Calculations with PBE0 in VASP 6.6.1 yielded the band gaps of 12 crystals of space group R-3c that contain oxygen, which are listed below. Prior to these calculations, the geometries were relaxed with PBEsol. The mean atomic mass was obtained from the formula and not from the calculations.

| crystal | mean atomic mass (u) | band gap (eV) |
|---|---|---|
| Al2O3 | 20.4 | 8.727 |
| LaScO3 | 46.4 | 6.592 |
| LaAlO3 | 42.8 | 6.280 |
| Ga2O3 | 37.5 | 5.268 |
| AlBO3 | 17.2 | 8.647 |
| Y2O3 | 45.2 | 6.802 |
| TiHgO3 | 59.3 | 3.620 |
| ScBO3 | 20.8 | 7.131 |
| Sc2O3 | 27.6 | 6.835 |
| InBO3 | 34.7 | 5.458 |
| YAlO3 | 32.8 | 7.583 |
| TiZnO3 | 32.2 | 4.781 |

The mean atomic mass tends to be lower where the band gap is larger, although the trend is not strict. Not all crystals follow this pattern. The band gap is larger for Y2O3 (6.802 eV) than for TiZnO3 (4.781 eV), whereas the mean atomic mass of Y2O3 (45.2 u) is higher than that of TiZnO3 (32.2 u). Among the crystals considered, Al2O3 has the largest band gap (8.727 eV) and TiHgO3 the smallest (3.620 eV). The 4 crystals that contain aluminium have a mean band gap of 7.809 eV, compared with 5.811 eV for the remainder.